# Worked example: maximum atomic spin moment and gap between filled and empty levels of point defects in crystals that contain strontium

This exercise uses 10 point defects in crystals that contain strontium. Their maximum atomic spin moment and gap between filled and empty levels come from calculations with HSE06 in VASP. The structures used here come from an earlier relaxation with PBE.

```
crystal	crystal structure	defect	max. spin moment of an atom (μB)	gap between filled and empty levels (eV)
Sr2CaO3	P-3m1	N-doped, −2.4% biaxial strain in the (0001) plane, cell of 24 atoms	0.6	0.000
SrS	rock salt	Cl-doped, cell of 32 atoms	0.0	0.000
BaSrTi2O6	Cm	16.7% N	0.6	0.000
Sr3Ti2O7	I4/mmm	Ti vacancy, cell of 23 atoms	0.8	0.000
Sr2MnO4	I4/mmm	Cu interstitial, cell of 29 atoms	3.5	0.000
SrSb2O6	P-31m	Sb interstitial, cell of 28 atoms	0.1	0.028
Sr2TlAsI2	P-6m2	As vacancy, +0.75% biaxial strain in the (0001) plane, cell of 23 atoms	0.0	0.200
SrC2	I4/mmm	C vacancy, cell of 23 atoms	0.7	0.674
SrTiO3	cubic perovskite	25% V	1.0	0.788
SrCu2O2	I4_1/amd	12.5% F	0.2	0.861
```

There is no clear connection between the maximum atomic spin moment and the gap between filled and empty levels in these data.